In this example we look at 8 films with (110) faces that contain tantalum. For each of them the table gives the density of states near the Fermi level and work function, all calculated with LDA using GPAW 26.7.0. The structures used here were not relaxed with the same method but had been relaxed beforehand with PBE.

| crystal | crystal structure | film | DOS within 0.2 eV of the Fermi level (states/eV per atom) | work function (eV) |
|---|---|---|---|---|
| Ta5Fe4Ni6(110) | – | 11 Å, Fe at the surface | 0.94 | 5.21 |
| TaNi2(110) | – | 11 Å, Ni at the surface | 0.58 | 5.02 |
| TaW(110) | CsCl type | 4.6 Å | 1.32 | 4.86 |
| Ta(110) | bcc | 4.7 Å | 1.58 | 4.81 |
| TaNb3(110) | Fm-3m | 11.7 Å | 1.44 | 4.80 |
| Ti4Ta5Ni6(110) | – | 11 Å, Ti at the surface | 1.25 | 4.68 |
| ScTaGe4(110) | F222 | 4.5 Å | 0.49 | 4.40 |
| Ta5Al4Ni6(110) | – | 11 Å, Al at the surface | 0.77 | 4.34 |

Sorting the table by density of states near the Fermi level leaves the values of work function in no recognisable order, so the two appear unrelated in this set. Reading down the column, we find that the work function is largest for Ta5Fe4Ni6(110), at 5.21 eV, and smallest for Ta5Al4Ni6(110), at 4.34 eV.